# Computed values of longitudinal speed of sound, Debye temperature, density and mean nearest-neighbour distance for crystals of three elements

For 10 crystals of three elements, the longitudinal speed of sound, Debye temperature, density and mean nearest-neighbour distance were calculated with MACE-MPA-0 in MACE, and the results are collected in the following table.

```
crystal	longitudinal speed of sound (km/s)	elastic Debye temperature (K)	density (g/cm³)	mean nearest-neighbour distance (Å)
CoNi3Rh (Imm2)	6.07	478	9.546	2.47
LiCuO (Cmme)	4.95	285	3.685	1.85
Al2RhRu (P4/mmm)	6.95	570	7.902	2.59
WSi3O8 (C2)	3.23	266	3.144	1.65
Zr2NbAl9 (C2/m)	7.67	614	4.336	2.72
Sc2AsSe (R-3m)	5.34	387	4.901	2.72
HfTiN2 (C2/m)	6.63	552	9.821	2.16
MnFeNi6 (Pmm2)	5.89	464	8.537	2.49
HfMnSi (P6_3/mmc)	4.86	364	9.390	2.57
Sc2GeO5 (C2/c)	7.53	563	3.862	1.88
```

The Debye temperature ranges from 266 K for WSi3O8 to 614 K for Zr2NbAl9. The longitudinal speed of sound and the Debye temperature are broadly related in the same sense, a higher longitudinal speed of sound usually going with a higher Debye temperature.

The tendency does not hold for LiCuO and HfMnSi. Here LiCuO has the higher longitudinal speed of sound (4.95 km/s, against 4.86 km/s for HfMnSi), but its Debye temperature, 285 K, is lower than the 364 K found for HfMnSi. A mean Debye temperature of 371 K is obtained for the 3 crystals that contain oxygen, as compared with 490 K for the others.